## Calculated band gaps for crystals that contain selenium

This table lists the band gaps of 7 crystals that contain selenium. The values were calculated with PBE in VASP. The atomic positions and cells were relaxed with rev-vdW-DF2 beforehand. The mean atomic mass is not a calculated result. It follows directly from the chemical formula.

| crystal | structure | band gap (eV) | mean atomic mass (u) |
|---|---|---|---|
| CdGeSb2Se5 | P3m1 | 0.23 | 91 |
| GeSe | R3m | 0.44 | 76 |
| GeSe | Pnma | 0.64 | 76 |
| GeSb2Se4 | R3m | 0.26 | 90 |
| Pb4TeSeS2 | Pm | 0.36 | 137 |
| GaInGe2Se5 | P3m1 | 0.00 | 81 |
| Sc2Ge2Se5 | P-3m1 | 0.76 | 70 |

The largest band gap in the table belongs to Sc2Ge2Se5 (0.76 eV). The smallest band gap belongs to GaInGe2Se5 (0.00 eV). Most crystals with a higher mean atomic mass show a smaller band gap. This does not have to hold for every pair. Comparing Pb4TeSeS2 and GaInGe2Se5 shows an exception. The mean atomic mass is higher for Pb4TeSeS2 (137 u) than for GaInGe2Se5 (81 u). The band gap, however, is larger for Pb4TeSeS2 (0.36 eV) than for GaInGe2Se5 (0.00 eV).